In the table that follows, 17 crystals that contain gallium are listed together with their mean nearest-neighbour distance and formation energy. These values were not measured but calculated, with r2SCAN in VASP. The mean atomic mass was not a result of the calculations. It followed directly from the formula.

```
crystal              structure  mean nearest-neighbour distance (Å)  formation energy (eV/atom)  mean atomic mass (u)
Sc3Al3GaBN8                 Pm                                 1.84                       -1.37                 25.53
GaBSbN                  Pmn2_1                                 1.85                        0.01                 54.08
Ga2O3                     C2/m                                 1.87                       -2.11                 37.49
Ga3InN4                   P3m1                                 1.97                       -0.48                 47.50
GaAs3N4                  P-4m2                                 1.98                        0.69                 43.81
PrGaO3        cubic perovskite                                 2.08                       -2.86                 51.73
ScAlGaN3                  P3m1                                 2.11                       -1.24                 30.61
Sc3GaN4                   C2/m                                 2.17                       -1.67                 32.58
MgAlGaS4                   R3m                                 2.33                       -1.08                 35.61
AlGa2Co3                I4/mmm                                 2.45                       -0.32                 57.20
GaRu                 CsCl type                                 2.60                       -0.32                 85.40
Nb3Ga2W3                   R32                                 2.60                       -0.10                121.21
Ga4BiSb3                 P-43m                                 2.67                       -0.18                106.64
HfGaAu            half-Heusler                                 2.69                       -0.59                148.39
BaGa3Au2                 P-3m1                                 2.78                       -0.45                123.41
Ba3Sr3GaBiO2             P-4m2                                 2.82                       -1.56                 98.56
GaInSb2                   R-3m                                 2.92                        0.01                107.02
```

The mean nearest-neighbour distance and the mean atomic mass went largely together: a larger mean nearest-neighbour distance usually came with a higher mean atomic mass. An exception was found in Sc3GaN4 and GaBSbN. Although the mean nearest-neighbour distance was larger for Sc3GaN4 (2.17 Å) than for GaBSbN (1.85 Å), the mean atomic mass of Sc3GaN4 was lower: 32.58 u against 54.08 u. Among the crystals of the table, GaInSb2 had the largest mean nearest-neighbour distance, at 2.92 Å, and Sc3Al3GaBN8 the smallest, at 1.84 Å.